Lattice parameter a and density of crystals of the CsCl type

For 9 crystals of the CsCl type, the lattice parameter a and density were calculated with PET-OMat-S in UPET, and the results are collected below.

\begin{tabular}{lrr}
\hline
crystal & a (Å) & density (g/cm³) \\
\hline
ZnRe & 3.05 & 14.779 \\
OsSi & 2.96 & 13.981 \\
TiW & 3.18 & 11.985 \\
ScRh & 3.23 & 7.271 \\
TlBr & 4.05 & 7.094 \\
TlI & 4.29 & 6.984 \\
TlCl & 3.90 & 6.722 \\
EuMg & 4.00 & 4.572 \\
NaS & 3.40 & 2.322 \\
\hline
\end{tabular}

At 4.29 Å, the lattice parameter a of TlI is the largest in the table. At the other end stands OsSi, whose lattice parameter a of 2.96 Å is the smallest. The lattice parameter a and the density largely run against each other: a larger lattice parameter a usually comes with a lower density. TlBr and NaS provide a counterexample. The lattice parameter a of TlBr is larger (4.05 Å against 3.40 Å), but the density of TlBr is higher (7.094 g/cm³ against 2.322 g/cm³). Along the series TlCl 3.90 Å, TlBr 4.05 Å, TlI 4.29 Å, in which a single element moves down its group, the lattice parameter a rises at each step.